For 14 crystals of space group P4/mmm we calculated the elastic constant C11, volume per atom and transverse speed of sound with SevenNet-l3i5 in SevenNet, and the table collects the results.

| crystal | C11 (GPa) | volume per atom (Å³) | transverse speed of sound (km/s) |
|---|---|---|---|
| Ta2MnFe | 276.6 | 14.052 | 1.5 |
| BaAl4Si3 | 48.8 | 21.627 | 1.6 |
| TaAl2Cu | 195.5 | 14.848 | 2.5 |
| TaRuPb2O6 | 296.0 | 13.323 | 2.6 |
| AlNi5As | 236.0 | 12.310 | 2.7 |
| AlNi2Cu | 242.5 | 11.475 | 2.7 |
| NaNb4O5F | 388.9 | 13.451 | 3.2 |
| HfTaC2 | 504.9 | 11.846 | 3.6 |
| Sr2CaHf3O9 | 344.7 | 14.073 | 3.6 |
| La2MgGeO6 | 292.1 | 11.947 | 3.7 |
| ZrHfCN | 447.3 | 12.422 | 3.9 |
| CrW3O12 | 430.1 | 14.095 | 4.0 |
| Mg2ZrTiO6 | 260.7 | 12.704 | 4.3 |
| ReMoO6 | 574.1 | 13.883 | 4.4 |

If you look for a relation between the volume per atom and the transverse speed of sound here, you won't find a clear one. For Ta2MnFe and ReMoO6 the volume per atom is almost equal, 14.052 Å³ versus 13.883 Å³. The transverse speed of sound is not: 1.5 km/s versus 4.4 km/s. The volume per atom spans from 11.475 Å³ for AlNi2Cu up to 21.627 Å³ for BaAl4Si3. One caution: from calculations like these we cannot tell whether all of these crystals can be made, and some of them exist only on paper.